For 18 crystals that contain sulfur, the density, formation energy and volume per atom were calculated with rev-vdW-DF2. The calculations were done in VASP. The table shows the results. The calculations did not produce the mean atomic mass. It was worked out from the formula.

| crystal | structure | density (g/cm³) | formation energy (eV/atom) | volume per atom (Å³) | mean atomic mass (u) |
|---|---|---|---|---|---|
| Ti4SeS7 | P3m1 | 3.51 | -1.4255 | 19.5 | 41.2 |
| TiMoS4 | P-6m2 | 4.11 | -1.1667 | 18.3 | 45.3 |
| WMo3S8 | Pmm2 | 5.64 | -1.0228 | 17.9 | 60.7 |
| Zr2Sn2Se3S5 | Pm | 4.68 | -0.9528 | 24.2 | 68.1 |
| WMoSe2S2 | P3m1 | 7.26 | -0.7978 | 19.1 | 83.6 |
| Mo3SnS8 | P-6m2 | 4.85 | -0.7505 | 18.9 | 55.3 |
| SrGeS3 | R3m | 3.83 | -0.7450 | 22.2 | 51.3 |
| Ti4Te7S | Pm | 5.94 | -0.7000 | 26.0 | 93.1 |
| PbS | rock salt | 7.49 | -0.6644 | 26.5 | 119.6 |
| WMo3Te4S4 | Pm | 7.05 | -0.5696 | 21.8 | 92.5 |
| In2SeS | Pm | 4.97 | -0.5371 | 28.5 | 85.2 |
| Ge3SnS4 | Pm | 4.42 | -0.4380 | 21.8 | 58.1 |
| SnPbTeS | Amm2 | 6.85 | -0.3607 | 29.4 | 121.4 |
| TlCu2S2 | I4/mmm | 6.91 | -0.3461 | 19.0 | 79.1 |
| SbS | P-3m1 | 5.04 | -0.2810 | 25.4 | 76.9 |
| Ge8Se7S | Pm | 5.23 | -0.2661 | 23.1 | 72.9 |
| NiSbS3 | C2/m | 4.77 | -0.2329 | 19.3 | 55.3 |
| PbAs2Te2S2 | R3m | 6.43 | -0.0314 | 24.9 | 96.6 |

When the mean atomic mass is higher, the volume per atom is usually larger too. The trend does not hold for WMo3S8 and Ti4SeS7. WMo3S8 has a mean atomic mass of 60.7 u, while Ti4SeS7 has 41.2 u. However, WMo3S8 has a volume per atom of 17.9 Å³, which is smaller than the 19.5 Å³ of Ti4SeS7.